Computed formation energy and longitudinal speed of sound across crystals of space group I4/m

Using SevenNet with SevenNet-l3i5, we obtained the formation energy and longitudinal speed of sound of 11 crystals of space group I4/m, listed below.

| crystal | formation energy (eV/atom) | longitudinal speed of sound (km/s) |
|---|---|---|
| Sr4CaO5 | −2.757 | 5.9 |
| Ba2HfPbO6 | −2.545 | 4.6 |
| Zr5Se4 | −1.181 | 4.2 |
| Ti5Se4 | −1.092 | 4.8 |
| Hf5Se4 | −1.014 | 3.5 |
| Ta4VN5 | −0.980 | 5.6 |
| Nb4VN5 | −0.929 | 7.2 |
| Nb5Se4 | −0.676 | 4.2 |
| VW4N5 | −0.214 | 5.0 |
| Pd4W | −0.110 | 4.5 |
| Ru4W | 0.020 | 5.5 |

We find no clear connection between the formation energy and the longitudinal speed of sound in this set. For the 3 crystals that contain tungsten, the formation energy averages −0.101 eV/atom. The other crystals average −1.397 eV/atom. The series Ti5Se4 −1.092 eV/atom, Zr5Se4 −1.181 eV/atom, Hf5Se4 −1.014 eV/atom gives a formation energy without a consistent direction. The formation energy is highest for Ru4W (0.020 eV/atom) and lowest for Sr4CaO5 (−2.757 eV/atom).